Crystals with the half-Heusler structure: band gaps

For 7 crystals with the half-Heusler structure, the band gaps given below were obtained from TASK calculations carried out in GPAW. Prior to these calculations, all structures were relaxed with PBEsol. The mean atomic mass is included for reference. It is derived from the formula rather than from the calculations.

```json
[
  {"crystal": "TiPtSi", "band gap (eV)": 1.2, "mean atomic mass (u)": 90.3},
  {"crystal": "YPdBi", "band gap (eV)": 0.3, "mean atomic mass (u)": 134.8},
  {"crystal": "YPtBi", "band gap (eV)": 0.0, "mean atomic mass (u)": 164.3},
  {"crystal": "ZrCoBi", "band gap (eV)": 1.3, "mean atomic mass (u)": 119.7},
  {"crystal": "LiZnP", "band gap (eV)": 2.1, "mean atomic mass (u)": 34.4},
  {"crystal": "ZrPdSn", "band gap (eV)": 0.7, "mean atomic mass (u)": 105.5},
  {"crystal": "ZrPtSi", "band gap (eV)": 1.7, "mean atomic mass (u)": 104.8}
]
```

A higher mean atomic mass is, for most entries, accompanied by a smaller band gap. ZrCoBi and TiPtSi run counter to this tendency. With 119.7 u, ZrCoBi has a higher mean atomic mass than TiPtSi with 90.3 u, but a larger band gap: 1.3 eV compared with 1.2 eV.

The mean band gap is 0.5 eV for the 3 crystals that contain bismuth and 1.4 eV for all other crystals in the table. With 2.1 eV, LiZnP has the largest band gap of all entries, whereas the band gap of YPtBi, 0.0 eV, is the smallest.